Films with (10-10) faces that contain arsenic and their minimum direct gap and surface energy

PBE calculations performed in VASP 6.6.1 provide the minimum direct gap and surface energy of the 12 films with (10-10) faces that contain arsenic collected here.

```
crystal               crystal structure    film  minimum direct gap (eV)  surface energy (J/m²)
Al6As5P(10-10)                     P31m   6.0 Å                    1.339                  0.703
Al5GaAs6(10-10)                    P31m  12.1 Å                    1.682                  0.643
Ga5InAs3P3(10-10)                  P31m   6.0 Å                    1.399                  0.533
AlAs(10-10)                    wurtzite   3.5 Å                    2.388                  0.521
GaAs(10-10)                    wurtzite  10.6 Å                    0.840                  0.477
Li3Sc2AlAs3I3(10-10)               P31m   6.0 Å                    0.737                  0.470
Al3Ga3Sb3As2P(10-10)               P31m  18.8 Å                    0.809                  0.415
Ga6Sb3AsP2(10-10)                  P31m   6.2 Å                    0.947                  0.413
InAs(10-10)                    wurtzite   7.5 Å                    0.789                  0.370
In6Sb3AsP2(10-10)                  P31m  13.4 Å                    0.454                  0.296
TiTl2As2S6(10-10)                   P-3  11.4 Å                    1.022                  0.253
B6As2PN3(10-10)                    P31m  13.4 Å                    0.553                 -1.099
```

- No crystal in the table exceeds the surface energy of Al6As5P(10-10) (0.703 J/m²), and none falls below that of B6As2PN3(10-10) (-1.099 J/m²).
- A higher surface energy is, for most entries, accompanied by a larger minimum direct gap.
- The trend does not hold for Li3Sc2AlAs3I3(10-10) and TiTl2As2S6(10-10). Although the surface energy of Li3Sc2AlAs3I3(10-10), 0.470 J/m², is higher than that of TiTl2As2S6(10-10), 0.253 J/m², the minimum direct gap of Li3Sc2AlAs3I3(10-10) (0.737 eV) is smaller than that of TiTl2As2S6(10-10) (1.022 eV).